For 6 crystals that contain niobium, the band gap and formation energy were calculated with PBEsol using CP2K. The results are collected in the following table. The mean atomic mass is derived from the formula alone and does not come from the calculations.

```
crystal               band gap (eV)  mean atomic mass (u)  formation energy (eV/atom)
ZrNb3O8 (P2/m)                  0.0                 41.49                       -2.74
TaNbMo2 (P4/mmm)                0.0                116.44                       -0.17
Hf3Nb3Al6C10 (P-3m1)            0.0                 49.83                       -0.47
LaNbS4 (C2/c)                   0.3                 60.01                       -1.45
Nb2O5 (Pbam)                    2.4                 37.97                       -2.59
LiNbO3 (R3c)                    3.5                 29.57                       -2.62
```

The band gap and the mean atomic mass tend to move in opposite directions: where the band gap is larger, the mean atomic mass is mostly lower. LaNbS4 and ZrNb3O8 run against this tendency. LaNbS4 has the larger band gap of the two (0.3 eV against 0.0 eV), yet its mean atomic mass is higher (60.01 u against 41.49 u). For the 3 entries that contain oxygen, the band gap averages 2.0 eV. The remaining entries average 0.1 eV.